The table below collects the density of states near the Fermi level and formation energy for 7 crystals of space group I-42d. Every value comes from a PBEsol calculation carried out in the unnamed code.

| crystal | DOS within 0.2 eV of the Fermi level (states/eV per atom) | formation energy (eV/atom) |
|---|---|---|
| SiSn3 | 0.501 | 0.113 |
| GeSn3 | 0.507 | 0.032 |
| SiSnP2 | 0.125 | 0.008 |
| Sn3Bi | 0.498 | −0.005 |
| InSn3 | 0.420 | −0.016 |
| Sn3Sb | 0.485 | −0.017 |
| CuSiP2 | 0.529 | −0.144 |

The density of states near the Fermi level is highest for CuSiP2, with 0.529 states/eV per atom, and lowest for SiSnP2, with 0.125 states/eV per atom. No clear trend connects the formation energy with the density of states near the Fermi level here.